Notes on effective hole mass and band gap in crystals that contain boron

Table of effective hole mass and band gap, calculated with LDA in Quantum ESPRESSO, covering 9 crystals that contain boron. Structures were relaxed beforehand with PBE. The column of mean atomic mass was worked out from the formulae, not calculated.

| crystal | structure | hole mass (mₑ) | mean atomic mass (u) | band gap (eV) |
|---|---|---|---|---|
| B3PN2 | Cmc2_1 | 0.73 | 15 | 2.94 |
| BN | wurtzite | 0.70 | 12 | 4.98 |
| B3P2N | Cmc2_1 | 0.56 | 18 | 1.68 |
| Al3BP2N2 | Pm | 0.41 | 23 | 0.54 |
| B6P5N | P31m | 0.39 | 19 | 0.86 |
| BP | wurtzite | 0.37 | 21 | 0.95 |
| B3P2N | P3m1 | 0.36 | 18 | 0.44 |
| AlBP2 | Pm | 0.36 | 25 | 0.54 |
| BAs | wurtzite | 0.30 | 43 | 1.08 |

- Most crystals with a larger effective hole mass have a lower mean atomic mass, but the trend is not strict.
- Against the trend, Al3BP2N2 has a mean atomic mass of 23 u, higher than the 18 u of B3P2N (P3m1), even though its effective hole mass of 0.41 mₑ is larger than the 0.36 mₑ of B3P2N (P3m1).
- Taking only the 6 crystals that contain nitrogen gives a mean effective hole mass of 0.53 mₑ. All other entries give 0.34 mₑ.